### Calculated maximum atomic spin moment and density of states near the Fermi level of films that contain iron

The entries in the table are the maximum atomic spin moment and density of states near the Fermi level of 11 films that contain iron, computed with PBE in VASP 6.6.1. The atomic positions and cell shapes had already been relaxed with PBEsol before the present calculations.

| crystal | crystal structure | film | max. spin moment of an atom (μB) | DOS within 0.2 eV of the Fermi level (states/eV per atom) |
|---|---|---|---|---|
| Ta2Fe(110) | – | 14 Å, Fe at the surface | 2.29 | 1.25 |
| Fe2Co4Ni(100) | – | 10 Å, Co at the surface | 2.65 | 1.07 |
| AlFe2Co(110) | – | 8 Å, Al at the surface | 2.51 | 0.95 |
| FeNi3(111) | Cu3Au type | 6.0 Å | 2.95 | 0.94 |
| FeNi(101) | P4/mmm | 10.1 Å | 2.75 | 0.87 |
| Fe3Te4Se2(010) | – | 9 Å, Se at the surface | 1.28 | 0.75 |
| RbFe2As2(101) | I4/mmm | 7.2 Å | 2.20 | 0.75 |
| KFe2As2(101) | I4/mmm | 7.1 Å | 2.20 | 0.74 |
| Fe3Sn(0001) | – | 8 Å, Sn at the surface | 2.38 | 0.71 |
| CsFe2As2(101) | I4/mmm | 3.6 Å | 2.13 | 0.68 |
| TlFeNiS2(100) | I-4m2 | 5.5 Å | 0.48 | 0.51 |

Crystals with a larger maximum atomic spin moment tend to have a higher density of states near the Fermi level as well, although the trend is not without exceptions. FeNi(101) and Ta2Fe(110) go against this trend. FeNi(101) has the larger maximum atomic spin moment of the two (2.75 μB against 2.29 μB), yet its density of states near the Fermi level, 0.87 states/eV per atom, is lower than that of Ta2Fe(110), 1.25 states/eV per atom.